## Calculated substitution energy and change in volume per atom of aluminium-doped crystals

Listed below are the substitution energy and change in volume per atom of 10 aluminium-doped crystals, as calculated with PBEsol in GPAW.

```
crystal   crystal structure                                                                defect  substitution energy (eV)  change in volume (%)
Si2Ge3Sn             Pmn2_1                                            Al-doped, cell of 24 atoms                     0.205                  0.97
SiGe                     Cm                                            Al-doped, cell of 32 atoms                     0.570                  0.75
SiC                  P6_3mc    Al-doped, +1% biaxial strain in the (0001) plane, cell of 32 atoms                     1.740                  0.60
SiGe3                  P3m1                                            Al-doped, cell of 32 atoms                     0.243                  0.53
SiGe5                  C2/m                                            Al-doped, cell of 24 atoms                     0.462                  0.47
SiGe2                  P3m1  Al-doped, +4.5% biaxial strain in the (0001) plane, cell of 24 atoms                     0.318                  0.41
SiGeSn2                P3m1                                            Al-doped, cell of 32 atoms                     0.278                 -0.02
InSb            zinc blende                                            Al-doped, cell of 32 atoms                    -0.031                 -1.06
GaInAu         half-Heusler                                            Al-doped, cell of 24 atoms                    -0.312                 -1.77
SiSnC                  P3m1                                            Al-doped, cell of 24 atoms                    -1.259                 -2.54
```

A broad positive relation between substitution energy and change in volume per atom is seen: the crystals with a higher substitution energy mostly show a larger change in volume per atom. An exception to this tendency is provided by Al-doped SiGe5 and Al-doped Si2Ge3Sn: Al-doped SiGe5 has the higher substitution energy of the two (0.462 eV against 0.205 eV), yet its change in volume per atom (0.47 %) is smaller than that of Al-doped Si2Ge3Sn (0.97 %). The highest substitution energy in the table is found for Al-doped SiC (1.740 eV), and the lowest substitution energy for Al-doped SiSnC (-1.259 eV). The defects are treated as neutral, and their energies refer to atoms exchanged with the pure elements.